Here are band gaps for 11 crystals of three elements. The calculations used PBEsol+U and were carried out in Quantum ESPRESSO. The input structures had been relaxed with PBEsol. Mean atomic masses were not calculated by the method. They are taken from the formula.

```
crystal,band gap (eV),mean atomic mass (u)
ZnCdSe2 (P3m1),0.692,83.9
HfSiO4 (F-43m),4.912,45.1
TiSi2O6 (C222),4.333,22.2
TaVO5 (P2/m),1.041,44.6
InCuO2 (R-3m),0.637,52.6
La2ZnO4 (I4/mmm),1.029,58.2
SiGeO4 (Cmmm),3.065,27.5
TiSiO4 (I-4),4.316,23.3
SnSiO4 (Cmmm),2.089,35.1
In2CdTe4 (I-4),0.784,121.8
MgZnO2 (P3m1),2.032,30.4
```

The mean atomic masses mostly run against the band gaps. A crystal with a larger band gap usually has a lower mean atomic mass. Compare HfSiO4 with SiGeO4. The band gap of HfSiO4, 4.912 eV, is larger than the 3.065 eV of SiGeO4. The mean atomic mass of HfSiO4, 45.1 u, is higher than the 27.5 u of SiGeO4. This goes against the tendency. The band gap ranges from 0.637 eV for InCuO2 to 4.912 eV for HfSiO4.